Calculated values of band gap, electron affinity and ionisation energy are given for 9 films with (11-20) faces. All calculations were carried out in VASP at the PBE level.

```
crystal             crystal structure                   film  band gap (eV)  electron affinity (eV)  ionisation energy (eV)
Bi(11-20)                        R-3m                  6.9 Å            0.2                     4.3                   4.428
InCuO2(11-20)                P6_3/mmc                  8.4 Å            0.2                     4.4                   4.615
SiSn3(11-20)                      R3m        6.7 Å, H-capped            1.0                     3.8                   4.739
Si5Ge(11-20)                     P3m1        5.9 Å, H-capped            1.5                     3.3                   4.840
InAlN2(11-20)                     R3m                  5.0 Å            0.4                     4.4                   4.877
Al3GaInAs5(11-20)                 R3m                  8.2 Å            1.1                     4.0                   5.179
Zn2Cd2Te3Se(11-20)                R3m                  4.4 Å            2.0                     3.5                   5.501
Cs2GaAgCl6(11-20)               P-3m1                 14.8 Å            2.3                     3.3                   5.633
Li2Ga2Se3S(11-20)                   –  8 Å, S at the surface            1.4                     4.4                   5.764
```

The highest ionisation energy in the table is found for Li2Ga2Se3S(11-20) (5.764 eV), the lowest for Bi(11-20) (4.428 eV). A tendency is seen for the band gap to be larger where the ionisation energy is higher.

Against this tendency, the band gap of Al3GaInAs5(11-20) (1.1 eV) is smaller than that of Si5Ge(11-20) (1.5 eV), even though the ionisation energy of Al3GaInAs5(11-20) (5.179 eV) is higher than that of Si5Ge(11-20) (4.840 eV). When the table is divided into the 3 crystals that contain gallium and the rest, mean values of the ionisation energy of 5.525 eV and 4.833 eV are found.